Listed are 8 films with (11-20) faces and their band gap, electron affinity and ionisation energy. The calculations used optB86b-vdW and were carried out in VASP. Before these calculations, the structures had been relaxed with r2SCAN.

```
crystal            crystal structure   film  band gap (eV)  electron affinity (eV)  ionisation energy (eV)
AlGaPN(11-20)                   P3m1  3.5 Å          2.458                   3.216                    5.67
Pb3Se2S(11-20)                 P-3m1  8.5 Å          1.117                   3.624                    4.74
CaGaGeH(11-20)                  P3m1  8.3 Å          0.629                   3.673                    4.30
Sn3TeSeS(11-20)                 P3m1  8.5 Å          0.815                   3.849                    4.66
GeSn2Te2Se(11-20)               P3m1  4.3 Å          0.878                   3.965                    4.84
ZnHgTeSe(11-20)                  R3m  8.6 Å          1.046                   4.350                    5.40
Cd2SeS(11-20)                   P3m1  8.4 Å          1.644                   4.448                    6.09
ZnHgS2(11-20)                    R3m  7.9 Å          1.361                   4.655                    6.02
```

The band gap ranges from 0.629 eV for CaGaGeH(11-20) to 2.458 eV for AlGaPN(11-20). Where the ionisation energy is higher, the band gap is mostly larger too.

Compare GeSn2Te2Se(11-20) with Pb3Se2S(11-20). With 4.84 eV against 4.74 eV, GeSn2Te2Se(11-20) has the higher ionisation energy. Its band gap, however, is smaller, at 0.878 eV against 1.117 eV. Crystals that contain tellurium, 3 in all, average 0.913 eV in band gap, against 1.442 eV for the rest.